**Work function and density of states near the Fermi level for a set of films with (100) faces**

The table lists the work function and density of states near the Fermi level of 9 films with (100) faces, calculated with LDA in PySCF 2.15.1. Before these calculations, all structures had been relaxed with PBEsol.

| crystal | crystal structure | film | work function (eV) | DOS within 0.2 eV of the Fermi level (states/eV per atom) |
|---|---|---|---|---|
| LaIrSi3(100) | I4mm | 6.4 Å | 4.39 | 0.386 |
| Ge2SnPb(100) | Pmn2_1 | 6.6 Å | 4.97 | 0.389 |
| LaSbTe(100) | P4/nmm | 10.9 Å | 4.55 | 0.440 |
| RuB2(100) | Pmmn | 4.3 Å | 5.25 | 0.444 |
| CuAg2Sn(100) | Pmn2_1 | 4.6 Å | 4.78 | 0.503 |
| Sn(100) | I4_1/amd | 8.7 Å | 4.49 | 0.567 |
| W4Mo(100) | C2/m | 12.9 Å | 4.67 | 0.695 |
| IrSi(100) | Pnma | 5.5 Å | 4.97 | 0.884 |
| Hf3Ge2(100) | P4/mbm | 10.6 Å | 4.19 | 0.929 |

At 0.929 states/eV per atom, the density of states near the Fermi level of Hf3Ge2(100) is the highest in the table. At 0.386 states/eV per atom, that of LaIrSi3(100) is the lowest. The work function does not follow the density of states near the Fermi level in any clear way here.